### Crystals of three elements: calculated elastic constant C44, elastic constant C13 and formation energy

We calculate the elastic constant C44, elastic constant C13 and formation energy of 10 crystals of three elements with PBEsol in the unnamed code, and the table below gives the results. The mean atomic mass does not come from the calculations: it follows from the formula.

| crystal | structure | C44 (GPa) | mean atomic mass (u) | C13 (GPa) | formation energy (eV/atom) |
|---|---|---|---|---|---|
| BeSeO4 | I-4 | 29.14 | 25 | 25.4 | −1.374 |
| KSbO2 | R-3m | 35.17 | 48 | 48.9 | −1.231 |
| YInN2 | P4/mmm | 107.90 | 58 | 99.3 | −0.797 |
| AlIn4P5 | R3m | 30.02 | 64 | 39.8 | −0.264 |
| NbMoN | P3m1 | 93.03 | 68 | 234.7 | −0.584 |
| YTaN2 | P6_3/mmc | 183.07 | 74 | 150.6 | −1.627 |
| Hf2AlN | P6_3/mmc | 129.99 | 99 | 102.4 | −1.166 |
| GaInTe2 | I4/mcm | 20.61 | 110 | 21.2 | −0.267 |
| Al2W5Mo | P-4m2 | 123.03 | 134 | 135.7 | −0.104 |
| CuAu2Sn3 | P-3m1 | 41.80 | 136 | 63.9 | −0.177 |

The elastic constant C13 is highest for NbMoN, at 234.7 GPa, and lowest for GaInTe2, at 21.2 GPa. Sorting the rows by elastic constant C13 shows that the elastic constant C44 mostly grows along with it, so a higher elastic constant C13 tends to mean a higher elastic constant C44. NbMoN and Hf2AlN go against this tendency. The elastic constant C13 of NbMoN is higher (234.7 GPa against 102.4 GPa), yet its elastic constant C44 is lower (93.03 GPa against 129.99 GPa). The mean elastic constant C13 comes to 146.8 GPa for the 4 crystals that contain nitrogen and to 55.8 GPa for the others.